### Density and lattice parameter a of crystals of space group P3m1 that contain selenium: Calculated Values

This table covers 11 crystals of space group P3m1 that contain selenium. Their density and lattice parameter a come from PBE+U calculations run in VASP 6.6.1. The mean atomic mass is not a calculated result but follows from the formula.

```
crystal      density (g/cm³)   a (Å)  mean atomic mass (u)
ZnHgSeS                6.337  4.0747                 94.25
Zn5CdTe3Se3            5.429  4.2248                 88.25
Zn2TeSe                5.347  4.1923                 84.33
ZnPbSeS                5.660  3.9399                 95.90
Zn2SeS                 4.678  3.9232                 60.45
HgPb2SeS2              8.045  4.2184                126.35
CdPb2SeS2              7.211  4.1783                111.65
MgPb2SeS2              6.480  4.1024                 96.97
Zn5PbTe3Se3            5.679  4.1946                 96.15
MgZn5Te3Se3            5.032  4.2085                 80.91
Zn5HgTe3Se3            5.862  4.2283                 95.60
```

In this table, the density and the lattice parameter a show no clear relation. A mean lattice parameter a of 4.0728 Å holds for the 6 crystals that contain sulfur. The remaining ones average 4.2097 Å. Of all entries, Zn5HgTe3Se3 reaches the largest lattice parameter a (4.2283 Å) and Zn2SeS the smallest (3.9232 Å).